Crystals of three elements: calculated effective electron mass and band gap

The effective electron mass and band gap reported here for 12 crystals of three elements are calculated values. I obtained them with rSCAN, as implemented in VASP 6.6.1, and list them in the table. The structures used here had been relaxed with r2SCAN in advance.

| crystal | structure | electron mass (mₑ) | band gap (eV) |
|---|---|---|---|
| Zn5HgSe6 | Pm | 0.10 | 1.10 |
| ScIn5N6 | R3 | 0.13 | 0.92 |
| Al3Ga2Sb5 | Imm2 | 0.17 | 1.10 |
| Ca4Bi2O | I4/mmm | 0.23 | 1.11 |
| Mg5Zn2O7 | Immm | 0.35 | 3.30 |
| Mg5Zn2Se7 | Immm | 0.40 | 0.60 |
| CaZn3F8 | Pm-3m | 0.45 | 4.56 |
| Mg5Zn2S7 | Immm | 0.48 | 1.34 |
| ZrSi3O8 | P-4m2 | 0.73 | 5.18 |
| HfWO5 | Pm | 0.74 | 1.84 |
| MgSc2O4 | I4/mmm | 0.83 | 2.88 |
| ScTaO4 | C2/m | 0.95 | 4.09 |

The effective electron mass ranges from 0.10 mₑ for Zn5HgSe6 to 0.95 mₑ for ScTaO4. On the whole, the effective electron mass rises with the band gap: where the band gap is larger, the effective electron mass is mostly larger too. An exception is Mg5Zn2O7: its band gap of 3.30 eV is larger than that of Mg5Zn2S7 (1.34 eV), but its effective electron mass is smaller, 0.35 mₑ compared with 0.48 mₑ. Along Mg5Zn2O7 0.35 mₑ, Mg5Zn2S7 0.48 mₑ, Mg5Zn2Se7 0.40 mₑ, where one element descends its group, the effective electron mass follows no single direction. Splitting the table, the 6 crystals that contain oxygen average 0.64 mₑ in effective electron mass, while the others average 0.29 mₑ.